Below are the mean nearest-neighbour distance and surface energy of 16 films with (110) faces. We calculated them with PET-OMat-S+D3(BJ), using UPET 0.3.1.

| crystal | crystal structure | film | mean nearest-neighbour distance (Å) | surface energy (J/m²) |
|---|---|---|---|---|
| CaB6(110) | Pm-3m | 8.8 Å | 1.85 | 3.2 |
| ZrPtSi(110) | half-Heusler | 4.3 Å | 2.53 | 2.3 |
| ZrO2(110) | I4_1/amd | 4.2 Å | 1.98 | 1.9 |
| BAs(110) | zinc blende | 5.1 Å | 2.04 | 1.9 |
| TiO2(110) | I4_1/amd | 6.7 Å | 1.86 | 1.6 |
| SiO2(110) | rutile | 11.9 Å | 1.73 | 1.5 |
| HfSiO4(110) | I4_1/amd | 4.7 Å | 1.73 | 1.5 |
| AgGaS2(110) | I-42d | 8.2 Å | 2.31 | 0.6 |
| In2GeTe(110) | I-42d | 6.8 Å | 2.73 | 0.5 |
| KCl(110) | rock salt | 6.6 Å | 3.10 | 0.4 |
| HgSe(110) | zinc blende | 11.1 Å | 2.64 | 0.3 |
| RbCl(110) | CsCl type | 8.2 Å | 3.39 | 0.3 |
| HgTe(110) | zinc blende | 7.1 Å | 2.81 | 0.3 |
| Rb2ICl(110) | P4/mmm | 14.6 Å | 3.48 | 0.2 |
| CsTlICl(110) | P4mm | 3.4 Å | 3.16 | 0.2 |
| CuCl(110) | zinc blende | 11.2 Å | 2.25 | 0.1 |

CaB6(110) has the highest surface energy in the table, at 3.2 J/m². CuCl(110) has the lowest surface energy, at 0.1 J/m². Compare the surface energy with the mean nearest-neighbour distance. In most cases the crystal whose surface energy is higher has the smaller mean nearest-neighbour distance.

Compare KCl(110) and CuCl(110). KCl(110) has the higher surface energy, 0.4 J/m² against 0.1 J/m². But its mean nearest-neighbour distance, 3.10 Å, is larger than the 2.25 Å of CuCl(110). Take the averages. The 5 crystals that contain chlorine come to 0.2 J/m² in surface energy, and the rest to 1.4 J/m².